The table we put together listed the change in volume per atom and distance to the site's neighbours of 19 point defects in crystals that contain antimony, all calculated with LDA in CP2K 2026.2.

```
crystal      crystal structure                                                              defect  change in volume (%)  mean distance to neighbours (Å)
Ge2BiSb3Te8                 P1                                          Pb-doped, cell of 28 atoms                  0.91                            3.136
Ge2Sb2Te5                P-3m1                                                               5% Br                 -0.49                            3.071
BiSb3Te4Se2                R3m                                                            11.1% Sn                 -0.28                            3.052
Mo3Sb7                   Im-3m                                          Pb-doped, cell of 40 atoms                  0.32                            2.979
GaGe2SbTe5                P3m1                                                            12.5% In                  0.86                            2.977
Sb4Te3Se3                   P1                                          As-doped, cell of 30 atoms                 -2.33                            2.915
GaInSb2                   P3m1                                          Pb-doped, cell of 36 atoms                  0.89                            2.855
AlInSbAs                  P3m1                                                            11.1% Te                  1.96                            2.824
Bi3SbTe6                   R3m                                                            5.56% As                 -1.72                            2.822
AlSb                      Pa-3                                          Hg-doped, cell of 32 atoms                  0.38                            2.790
CdSnSb2                  I-42d                  12.5% In, +0.75% biaxial strain in the (001) plane                 -0.67                            2.787
GeSb2Te3S                  R3m                                           P-doped, cell of 28 atoms                 -0.93                            2.783
AlBSb2                     R3m                                          Ge-doped, cell of 28 atoms                  3.59                            2.720
GaInSbP                   P3m1                                          Pb-doped, cell of 36 atoms                  0.86                            2.718
AlIn2Sb3                 I-4m2                                                              25% Ge                 -1.30                            2.704
In3SbAsP                    Cm                                                             16.7% S                 -0.81                            2.660
AlIn2Sb2As                P3m1  Ge-doped, +2% biaxial strain in the (0001) plane, cell of 24 atoms                 -0.71                            2.645
Al2SbAs                    R3m                                                              25% Si                 -3.37                            2.426
GaInSbN                   P3m1                                                            11.1% Sn                  1.77                            2.096
```

Between change in volume per atom and distance to the site's neighbours we found no clear relation in this table.